### Crystals of 5 elements: formation energy and density

The table lists the formation energy and density of 11 crystals of 5 elements, as calculated with r2SCAN+D4 in the unnamed plane-wave code.

```json
[
  {"crystal": "Cd3Hg3Te3Se2S (Cm)", "formation energy (eV/atom)": -0.39, "density (g/cm³)": 6.689},
  {"crystal": "AlGa2Cd3Bi3Te3 (Cc)", "formation energy (eV/atom)": -0.25, "density (g/cm³)": 6.308},
  {"crystal": "AlGa2Cd3Bi3Te3 (Cm)", "formation energy (eV/atom)": -0.25, "density (g/cm³)": 6.307},
  {"crystal": "AlGa2Tl3TeSe5 (Cm)", "formation energy (eV/atom)": -0.48, "density (g/cm³)": 6.239},
  {"crystal": "Zn2AlGa2InO8 (C2/m)", "formation energy (eV/atom)": -2.18, "density (g/cm³)": 6.047},
  {"crystal": "Zn2AlAgSO3 (Cm)", "formation energy (eV/atom)": -1.60, "density (g/cm³)": 5.248},
  {"crystal": "Zn4Cd4TeSe3S4 (Pm)", "formation energy (eV/atom)": -0.80, "density (g/cm³)": 5.130},
  {"crystal": "Zn2AlAgS2O2 (Fmm2)", "formation energy (eV/atom)": -1.36, "density (g/cm³)": 4.793},
  {"crystal": "ZnGa2CdCu2S6 (P1)", "formation energy (eV/atom)": -0.80, "density (g/cm³)": 4.508},
  {"crystal": "HgH4C3NCl2 (P-1)", "formation energy (eV/atom)": -0.31, "density (g/cm³)": 3.543},
  {"crystal": "H3Se2C4NO (P-1)", "formation energy (eV/atom)": -0.10, "density (g/cm³)": 2.738}
]
```

The density ranges from 2.738 g/cm³ for H3Se2C4NO to 6.689 g/cm³ for Cd3Hg3Te3Se2S. Within this set, the density gives no clear indication of the formation energy. Crystals that contain tellurium, 5 in number, average 6.135 g/cm³ in density, while the remaining crystals average 4.479 g/cm³.